# Computed values for films with (001) faces: band gap and electron affinity

Using PBE as implemented in PySCF 2.15.1, the band gap and electron affinity were computed for 6 films with (001) faces. The table summarizes these values. The crystal structures were relaxed beforehand with a different method, PBEsol.

| crystal | crystal structure | film | band gap (eV) | electron affinity (eV) |
|---|---|---|---|---|
| CsI(001) | rock salt | 3.8 Å | 3.869 | 1.34 |
| CaS(001) | rock salt | 11.3 Å | 2.496 | 2.38 |
| Ge(001) | diamond | 5.7 Å, H-capped | 1.896 | 3.28 |
| SnS2(001) | Fd-3m | 5.2 Å | 1.183 | 4.56 |
| PbS(001) | rock salt | 14.8 Å | 0.740 | 3.43 |
| RuSe2(001) | Pa-3 | 8.9 Å | 0.622 | 4.25 |

The values of electron affinity span the interval between CsI(001), at 1.34 eV, and SnS2(001), at 4.56 eV. A larger electron affinity usually goes together with a smaller band gap in this table. The comparison of SnS2(001) with PbS(001) runs against this pattern. Although SnS2(001) has a larger electron affinity (4.56 eV versus 3.43 eV), its band gap of 1.183 eV is larger than that of PbS(001) (0.740 eV).